This table collects the calculated outward shift of the neighbours, defect formation energy and maximum atomic spin moment of 10 cobalt vacancies in crystals that contain oxygen. All values come from PBEsol calculations carried out in VASP 6.6.1.

| crystal | crystal structure | defect | mean outward shift of neighbours (Å) | defect formation energy (eV) | max. spin moment of an atom (μB) |
|---|---|---|---|---|---|
| NaCoO2 | R-3m | Co vacancy, cell of 27 atoms | 0.214 | 2.70 | 0.4 |
| LiCoO2 | R-3m | Co vacancy, cell of 27 atoms | 0.175 | 2.37 | 0.4 |
| Li2NbCo3O8 | R-3m | Co vacancy, cell of 27 atoms | 0.156 | 2.86 | 0.6 |
| Na2AlCoO4 | C2/m | Co vacancy, cell of 31 atoms | 0.219 | 3.92 | 0.8 |
| BaCoO3 | P6_3/mmc | Co vacancy, cell of 29 atoms | 0.171 | 5.13 | 1.3 |
| CoNi2O3 | P-3m1 | Co vacancy, cell of 23 atoms | 0.149 | -1.03 | 2.2 |
| Fe3Co3O8 | R-3m | Co vacancy (6-fold site), cell of 27 atoms | 0.191 | 1.04 | 2.3 |
| CoO | R-3m | Co vacancy, cell of 27 atoms | 0.122 | -2.04 | 2.3 |
| Co3O4 | Fd-3m | Co vacancy (4-fold site), cell of 27 atoms | 0.075 | -1.26 | 2.4 |
| Cr2CoO4 | spinel | Co vacancy, cell of 27 atoms | 0.142 | -0.07 | 2.7 |

The values of defect formation energy span the interval between the Co vacancy in CoO, with -2.04 eV, and the Co vacancy in BaCoO3, with 5.13 eV. Where the outward shift of the neighbours is larger, the defect formation energy is generally higher too. One departure from the tendency involves the Co vacancy in NaCoO2 and the Co vacancy in BaCoO3. Although the Co vacancy in NaCoO2 has the larger outward shift of the neighbours of the two, at 0.214 Å against 0.171 Å, its defect formation energy of 2.70 eV is lower than the 5.13 eV of the Co vacancy in BaCoO3. The defects considered carry no charge, and their energies assume that atoms are exchanged with the pure elements.